## Maximum atomic spin moment and maximum gap near the Fermi level of point defects in crystals that contain nitrogen

The table below lists the maximum atomic spin moment and maximum gap near the Fermi level of 9 point defects in crystals that contain nitrogen, all calculated with HSE06@PBE in GPAW. Before these calculations, all structures were relaxed with PBEsol.

| crystal | crystal structure | defect | max. spin moment of an atom (μB) | max. gap near the Fermi level (eV) |
|---|---|---|---|---|
| GaAlN2 | P3m1 | Al interstitial, cell of 37 atoms | 0.16 | 1.7 |
| SrSi6N8 | Imm2 | 12.5% C | 0.21 | 1.8 |
| AlB5N6 | R3 | N vacancy (site 1 of 4), cell of 47 atoms | 0.14 | 2.1 |
| SiGeN2O | Cm | Ge vacancy, −2.25% biaxial strain in the (100) plane, cell of 29 atoms | 0.36 | 2.3 |
| ZnCdC4S4N4 | I-4 | N-on-S antisite, cell of 28 atoms | 0.19 | 2.8 |
| Al5GaN6 | P31m | N vacancy (site 3 of 3), cell of 35 atoms | 0.14 | 3.1 |
| AlN | wurtzite | Al vacancy, cell of 35 atoms | 0.22 | 3.2 |
| BN | Cmc2_1 | O-doped, +1.6% biaxial strain in the (11-20) plane, cell of 32 atoms | 0.17 | 4.3 |
| GaNO4 | I-4 | Cd-doped, cell of 24 atoms | 0.08 | 5.1 |

The largest maximum gap near the Fermi level in the table belongs to Cd-doped GaNO4 (5.1 eV), and the smallest to the Al interstitial in GaAlN2 (1.7 eV). As far as this table goes, knowing the maximum gap near the Fermi level of a crystal tells one little about its maximum atomic spin moment.